The table below lists the change in volume per atom and distance to the site's neighbours of 15 point defects in crystals that contain germanium, calculated with SevenNet-0 in SevenNet 0.13.0.

```
crystal,crystal structure,defect,change in volume (%),mean distance to neighbours (Å)
Si5GeN8,R-3m,"Ce-doped, cell of 56 atoms",3.558,2.13
Si2Ge3C,Imm2,6.67% Bi,3.425,2.41
ZnGeP2,I-42d,"Cd-doped, cell of 40 atoms",1.247,2.54
SiGeSn2,P-4m2,"As-doped, cell of 32 atoms",1.017,2.73
WMoSi3Ge,Cm,25% As,0.074,2.69
Hf6Ni16Ge7,Fm-3m,"Sn-doped, cell of 29 atoms",2.039,2.51
Si4GeC3,Pmm2,"N-doped, cell of 32 atoms",0.599,2.00
NiPdGe2,P2_1/m,12.5% Ga,-0.051,2.62
Ge3Sn,P3m1,11.1% Sb,0.290,2.69
Hf8Al3Ge,P422,"Ga-doped, cell of 24 atoms",-0.385,2.80
Ge3Sn3N8,P-6,"Al-doped, cell of 28 atoms",0.094,1.89
Si2GeSn,R3m,"Bi-doped, cell of 28 atoms",1.099,2.74
MgGe2O5,Pc,"P-doped, cell of 32 atoms",1.998,2.31
Ge,diamond,1.85% As,0.231,2.53
SiGe,P3m1,"Co-doped, cell of 24 atoms",-1.266,2.24
```

Sorting by distance to the site's neighbours does not sort the crystals by change in volume per atom in any clear way, so the two seem unrelated in this table. Start with the extremes: the change in volume per atom is largest for Ce-doped Si5GeN8, at 3.558 %, and smallest for Co-doped SiGe, at -1.266 %.